The change in volume per atom, substitution energy and distance to the site's neighbours of arsenic-doped crystals, calculated

This table holds change in volume per atom, substitution energy and distance to the site's neighbours of 12 arsenic-doped crystals, all worked out by calculation in the unnamed code with rVV10.

<table>
<tr><th>crystal</th><th>crystal structure</th><th>defect</th><th>change in volume (%)</th><th>substitution energy (eV)</th><th>mean distance to neighbours (Å)</th></tr>
<tr><td>PdSeS</td><td>P2_1/c</td><td>As-doped, cell of 24 atoms</td><td>-3.1</td><td>0.0</td><td>2.45</td></tr>
<tr><td>Mo2Te3Se</td><td>P3m1</td><td>As-doped, cell of 36 atoms</td><td>-1.4</td><td>0.5</td><td>2.56</td></tr>
<tr><td>WMo2Te4Se2</td><td>P-6m2</td><td>As-doped, cell of 36 atoms</td><td>-1.0</td><td>0.7</td><td>2.58</td></tr>
<tr><td>ZrHf2Se4S2</td><td>Cm</td><td>As-doped, cell of 27 atoms</td><td>-0.9</td><td>2.5</td><td>2.69</td></tr>
<tr><td>Hf3Te4S2</td><td>P3m1</td><td>As-doped, cell of 36 atoms</td><td>-0.7</td><td>0.6</td><td>2.65</td></tr>
<tr><td>Sb2TeSe2</td><td>R3m</td><td>As-doped, cell of 35 atoms</td><td>-0.7</td><td>1.2</td><td>2.98</td></tr>
<tr><td>WMo3Te7Se</td><td>P3m1</td><td>As-doped, cell of 48 atoms</td><td>-0.6</td><td>0.6</td><td>2.57</td></tr>
<tr><td>NbSnSeS3</td><td>Cm</td><td>As-doped, cell of 36 atoms</td><td>-0.6</td><td>1.9</td><td>2.53</td></tr>
<tr><td>Zr3PtTe4S4</td><td>Pm</td><td>As-doped, cell of 24 atoms</td><td>0.1</td><td>1.8</td><td>2.68</td></tr>
<tr><td>W2Mo2TeS7</td><td>Cm</td><td>As-doped, cell of 24 atoms</td><td>0.1</td><td>1.9</td><td>2.63</td></tr>
<tr><td>W2N3</td><td>P6_3/mmc</td><td>As-doped, cell of 40 atoms</td><td>2.9</td><td>-0.2</td><td>2.65</td></tr>
<tr><td>HgCN2</td><td>P2_1/c</td><td>As-doped, cell of 32 atoms</td><td>7.3</td><td>0.3</td><td>1.91</td></tr>
</table>

No clear pattern links the change in volume per atom to the distance to the site's neighbours among these crystals. At the top of the range in change in volume per atom stands As-doped HgCN2, with 7.3 %. At the bottom stands As-doped PdSeS, with -3.1 %. Among the crystals, the 7 that contain selenium average -1.2 % in change in volume per atom. The others average 1.9 %.

Defect energies here are for neutral defects, with atoms exchanged with the pure elements.